# Crystals of space group P-3m1: mean nearest-neighbour distance and minimum optical phonon frequency

For 13 crystals of space group P-3m1, UPET calculations at the PET-MAD-S 1.6 level give the mean nearest-neighbour distance and minimum optical phonon frequency shown below.

| crystal | mean nearest-neighbour distance (Å) | min. optical phonon at Γ (cm⁻¹) |
|---|---|---|
| Ti3CN2 | 2.1215 | 173 |
| Ti2CN | 2.1399 | 233 |
| Ca2MgF6 | 2.2044 | 75 |
| Hf3CN2 | 2.2615 | 95 |
| Zr3CN2 | 2.2955 | 130 |
| Ba2MgF6 | 2.3426 | -222 |
| Cu2Pt | 2.5576 | 82 |
| Li5AgCl6 | 2.5837 | 44 |
| Mg3As2 | 2.6646 | 115 |
| InAuPd2 | 2.7571 | 69 |
| YGe2Pb2 | 2.8514 | 44 |
| AuSn2Bi | 2.9417 | 34 |
| RbAgI2 | 3.2363 | 49 |

Of all entries, Ti2CN has the highest minimum optical phonon frequency (233 cm⁻¹) and Ba2MgF6 the lowest (-222 cm⁻¹). By and large, the crystals with the larger mean nearest-neighbour distance are those with the lower minimum optical phonon frequency. Against this tendency, the mean nearest-neighbour distance of InAuPd2 exceeds that of Ba2MgF6 (2.7571 Å against 2.3426 Å), while its minimum optical phonon frequency is higher: 69 cm⁻¹ against -222 cm⁻¹. Minimum optical phonon frequency falls at each step down the group: Ti3CN2 173 cm⁻¹, Zr3CN2 130 cm⁻¹, Hf3CN2 95 cm⁻¹. Mean minimum optical phonon frequency: 158 cm⁻¹ for the 4 crystals that contain carbon, 32 cm⁻¹ for the rest. In this table, a frequency below zero marks an imaginary mode and thus a structure that is not stable in this form.